# Ionisation energy and minimum direct gap of films that contain indium, calculated values

Here are the ionisation energy and minimum direct gap of 11 films that contain indium. None of these values is taken from experiment: each comes from my own PBE calculation in GPAW. The geometries come from a prior relaxation with r2SCAN.

```
crystal           crystal structure    film  ionisation energy (eV)  minimum direct gap (eV)
AlGaIn2P4(010)                   Cm   4.0 Å                    5.52                    2.207
InP(11-20)                 wurtzite   4.2 Å                    5.46                    2.117
AlInP2(100)                  Pmn2_1   6.0 Å                    5.44                    1.432
AlInSbP(11-20)                  R3m   4.3 Å                    5.32                    1.807
InCl(001)                      Cmcm   9.0 Å                    5.24                    2.065
InN(10-10)                 wurtzite   9.3 Å                    5.11                    0.405
AlGaInAs3(11-20)               P3m1   8.2 Å                    4.99                    1.386
In2SbP(11-20)                  P3m1   6.7 Å                    4.91                    1.126
InAs(001)                      Pa-3  11.1 Å                    4.75                    0.379
In3SbP2(010)                   Imm2  12.9 Å                    4.60                    0.473
InSb(10-10)                wurtzite  15.9 Å                    4.50                    0.365
```

In this table AlGaIn2P4(010) has the highest ionisation energy, 5.52 eV, and InSb(10-10) the lowest, 4.50 eV. In most cases, the crystal with the larger minimum direct gap also has the higher ionisation energy. I note an exception in InCl(001) and AlInP2(100): InCl(001) has the larger minimum direct gap (2.065 eV, against 1.432 eV for AlInP2(100)), while its ionisation energy of 5.24 eV is lower than the 5.44 eV of AlInP2(100). Averaged over the 4 crystals that contain antimony, the ionisation energy is 4.83 eV. The remaining crystals average 5.22 eV.